The following table contains the minimum direct gap and electron affinity of 13 films that contain carbon. All values are calculated, using PBEsol in Quantum ESPRESSO 7.5.

| crystal | crystal structure | film | minimum direct gap (eV) | electron affinity (eV) |
|---|---|---|---|---|
| SiCO4(110) | C222_1 | 4.4 Å | 6.4 | 2.27 |
| CaC2(010) | C2/c | 4.1 Å | 3.4 | 2.57 |
| GeC(10-10) | wurtzite | 8.4 Å, H-capped | 2.6 | 1.81 |
| SnC(110) | zinc blende | 7.1 Å, H-capped | 2.2 | 2.47 |
| Al2CS(11-20) | P3m1 | 8.6 Å | 1.3 | 3.44 |
| HfSiC2(11-20) | R3m | 6.6 Å | 0.9 | 3.01 |
| TiSiGeC(11-20) | P3m1 | 5.4 Å | 0.7 | 4.19 |
| NbSiC2(11-20) | P6_3mc | 6.4 Å | 0.6 | 3.70 |
| HfTiC2(10-10) | R-3m | 3.6 Å | 0.5 | 3.48 |
| Si2GeC(100) | Pmn2_1 | 8.2 Å | 0.5 | 4.65 |
| BPC2(110) | P222_1 | 8.6 Å | 0.4 | 4.75 |
| KNaPtC2(11-20) | – | 10 Å, Na at the surface | 0.3 | 3.01 |
| Si5C(100) | I-4m2 | 5.4 Å, H-capped | 0.2 | 3.90 |

- There is a general tendency for the electron affinity to be smaller in crystals whose minimum direct gap is larger.
- TiSiGeC(11-20) and KNaPtC2(11-20) run against this tendency. TiSiGeC(11-20) has the larger minimum direct gap of the two (0.7 eV against 0.3 eV), yet its electron affinity is larger (4.19 eV against 3.01 eV).
- The largest minimum direct gap in the table belongs to SiCO4(110), at 6.4 eV. The smallest belongs to Si5C(100), at 0.2 eV.